## Computed minimum direct gap, density and formation energy of selected crystals that contain tin

Calculations with LDA in VASP 6.6.1 provided the minimum direct gap, density and formation energy of the 11 crystals that contain tin in the table.

| crystal | structure | minimum direct gap (eV) | density (g/cm³) | formation energy (eV/atom) |
|---|---|---|---|---|
| Sr2HfSnO6 | I4/m | 4.5 | 7.3 | -3.24 |
| ZrHf2Si2SnO12 | C2 | 3.8 | 3.8 | -3.03 |
| Ba2Si2SnO8 | P4bm | 3.0 | 5.1 | -2.98 |
| Hf3SnO8 | Pmm2 | 2.9 | 10.1 | -3.46 |
| KLaSn2O6 | P4/mmm | 2.3 | 6.5 | -2.52 |
| Si3SnC4 | P-43m | 1.8 | 4.6 | 0.08 |
| SnS2 | CdI2 type | 1.6 | 4.7 | -0.53 |
| NaSnP | P6_3mc | 1.2 | 4.0 | -0.32 |
| CdSnO2 | P4mm | 0.9 | 6.8 | -1.25 |
| MgZn3Sn2Se6 | P31m | 0.6 | 5.0 | -0.50 |
| ZrSnS4 | Imma | 0.2 | 4.2 | -1.01 |

Sr2HfSnO6 has the largest minimum direct gap of all entries, 4.5 eV, while ZrSnS4 has the smallest minimum direct gap, 0.2 eV. With some exceptions, the crystals with a higher formation energy are those with a smaller minimum direct gap. Si3SnC4 and ZrSnS4 do not follow this trend. Si3SnC4 has the higher formation energy (0.08 eV/atom against -1.01 eV/atom), but its minimum direct gap is larger (1.8 eV against 0.2 eV). Grouping the table by whether the crystals contain hafnium gives a mean minimum direct gap of 3.7 eV for those 3 crystals and 1.4 eV for the others.

It cannot be concluded from these calculations that all of the crystals can be made. Some have not been realized outside computation.